**Computed outward shift of the neighbours, defect formation energy and density of states near the Fermi level, vanadium vacancies**

We calculate the outward shift of the neighbours, defect formation energy and density of states near the Fermi level of 9 vanadium vacancies with PBEsol, using the unnamed plane-wave code, and collect the results in the table below.

```json
[
  {"crystal": "TaV2", "crystal structure": "cubic Laves", "defect": "V vacancy, cell of 23 atoms", "mean outward shift of neighbours (Å)": -0.149, "defect formation energy (eV)": 2.7, "DOS within 0.4 eV of the Fermi level (states/eV per atom)": 1.149},
  {"crystal": "V15Ru", "crystal structure": "Pm-3m", "defect": "V vacancy (site 2 of 4), cell of 31 atoms", "mean outward shift of neighbours (Å)": -0.091, "defect formation energy (eV)": 2.3, "DOS within 0.4 eV of the Fermi level (states/eV per atom)": 1.373},
  {"crystal": "VWS4", "crystal structure": "–", "defect": "V vacancy, sheet, cell of 35 atoms", "mean outward shift of neighbours (Å)": 0.020, "defect formation energy (eV)": 6.5, "DOS within 0.4 eV of the Fermi level (states/eV per atom)": 0.471},
  {"crystal": "NbVN2", "crystal structure": "P-6", "defect": "V vacancy (site 3 of 3), cell of 35 atoms", "mean outward shift of neighbours (Å)": 0.114, "defect formation energy (eV)": 4.8, "DOS within 0.4 eV of the Fermi level (states/eV per atom)": 0.315},
  {"crystal": "V5P3N", "crystal structure": "P6_3/mcm", "defect": "V vacancy (8-fold site), cell of 35 atoms", "mean outward shift of neighbours (Å)": -0.084, "defect formation energy (eV)": 0.7, "DOS within 0.4 eV of the Fermi level (states/eV per atom)": 0.776},
  {"crystal": "VMoB4", "crystal structure": "Pmmm", "defect": "V vacancy, cell of 23 atoms", "mean outward shift of neighbours (Å)": -0.041, "defect formation energy (eV)": 1.8, "DOS within 0.4 eV of the Fermi level (states/eV per atom)": 0.358},
  {"crystal": "TaNbVN3", "crystal structure": "P-6", "defect": "V vacancy, cell of 35 atoms", "mean outward shift of neighbours (Å)": 0.073, "defect formation energy (eV)": 4.6, "DOS within 0.4 eV of the Fermi level (states/eV per atom)": 0.250},
  {"crystal": "ZrVP", "crystal structure": "Pnma", "defect": "V vacancy, cell of 23 atoms", "mean outward shift of neighbours (Å)": -0.001, "defect formation energy (eV)": 2.1, "DOS within 0.4 eV of the Fermi level (states/eV per atom)": 0.528},
  {"crystal": "NbVC2", "crystal structure": "P-6m2", "defect": "V vacancy, cell of 35 atoms", "mean outward shift of neighbours (Å)": 0.207, "defect formation energy (eV)": 4.6, "DOS within 0.4 eV of the Fermi level (states/eV per atom)": 0.636}
]
```

In most cases, a larger outward shift of the neighbours goes together with a lower density of states near the Fermi level. The tendency does not hold for the V vacancy in NbVC2 and the V vacancy in VMoB4. With 0.207 Å against -0.041 Å, the V vacancy in NbVC2 has the larger outward shift of the neighbours, yet its density of states near the Fermi level (0.636 states/eV per atom) is higher than that of the V vacancy in VMoB4 (0.358 states/eV per atom). A mean density of states near the Fermi level of 0.400 states/eV per atom holds for the 3 crystals that contain niobium, against 0.776 states/eV per atom for the remaining ones. The density of states near the Fermi level ranges from 0.250 states/eV per atom for the V vacancy in TaNbVN3 to 1.373 states/eV per atom for the V vacancy in V15Ru.

The defect energies assume neutral defects and atoms exchanged with the pure elements.